### Computed formation energies for crystals that contain hafnium

The formation energies reported here for 8 crystals that contain hafnium are calculated values. I obtained them with PBEsol, as implemented in Quantum ESPRESSO 7.5, and list them in the table. I obtained the mean atomic mass from the chemical formula alone, not from the calculations.

```
crystal      structure  formation energy (eV/atom)  mean atomic mass (u)
Sc2Hf4FeSb2       Amm2                      -0.472                   123
ScZr3HfAlN2       P3m1                      -1.096                    69
ZrHf5Ga2N2          Cm                      -1.151                   115
HfTa2NbN4         P3m1                      -1.441                    86
Zr3Hf2CN4         R-3m                      -1.799                    70
Hf2TiGeO8        P-4m2                      -2.856                    50
Hf3WO8            Pmmm                      -3.025                    71
Zr2HfNbO8          I-4                      -3.255                    48
```

On the whole, the formation energy rises with the mean atomic mass: where the mean atomic mass is higher, the formation energy is mostly higher too. An exception is HfTa2NbN4: its mean atomic mass of 86 u is higher than that of ScZr3HfAlN2 (69 u), but its formation energy is lower, -1.441 eV/atom compared with -1.096 eV/atom. Averaged over the 3 crystals that contain oxygen, the formation energy is -3.045 eV/atom. For the other crystals the mean is -1.192 eV/atom.